# Crystals that contain praseodymium: formation energy and volume per atom

The formation energy and volume per atom of 13 crystals that contain praseodymium were calculated with PBE, using VASP, and are given in the table. Mean atomic mass is taken from the formula alone.

| crystal | formation energy (eV/atom) | volume per atom (Å³) | mean atomic mass (u) |
|---|---|---|---|
| PrMnPb2 (P-62m) | 0.021 | 28.4 | 153 |
| Pr2FeS4 (R-3m) | −1.651 | 25.9 | 67 |
| Pr2SmNi4Sn4 (Immm) | −0.517 | 21.1 | 104 |
| Pr4Cr3C6 (R-3m) | 0.521 | 15.4 | 61 |
| PrMn4Fe2Ge6 (Cmm2) | −0.251 | 14.8 | 70 |
| Pr2Ga9Fe3 (Cmcm) | −0.342 | 17.1 | 77 |
| PrNiP4 (Pbam) | −0.501 | 19.6 | 54 |
| Pr9V4B (P6_3/mmc) | 0.289 | 27.0 | 106 |
| Pr4InNi (F-43m) | −0.286 | 29.2 | 123 |
| Pr2V6AsP4 (I4/mmm) | −0.756 | 17.0 | 60 |
| Pr3CoNi (Pnnm) | −0.130 | 25.2 | 108 |
| Pr2Mn9Co3P7 (Pm) | −0.682 | 13.0 | 56 |
| PrNi2Ge3 (I4/mmm) | −0.561 | 17.5 | 79 |

Of all entries, Pr4InNi has the largest volume per atom, 29.2 Å³, and Pr2Mn9Co3P7 the smallest volume per atom, 13.0 Å³. Crystals with a higher mean atomic mass mostly have a larger volume per atom, with some exceptions. Compare PrMn4Fe2Ge6 and PrNiP4. PrMn4Fe2Ge6 has a higher mean atomic mass (70 u vs 54 u), but its volume per atom is smaller: 14.8 Å³ vs 19.6 Å³. Volume per atom averages 16.5 Å³ over the 3 crystals that contain phosphorus and 22.2 Å³ over the remaining ones.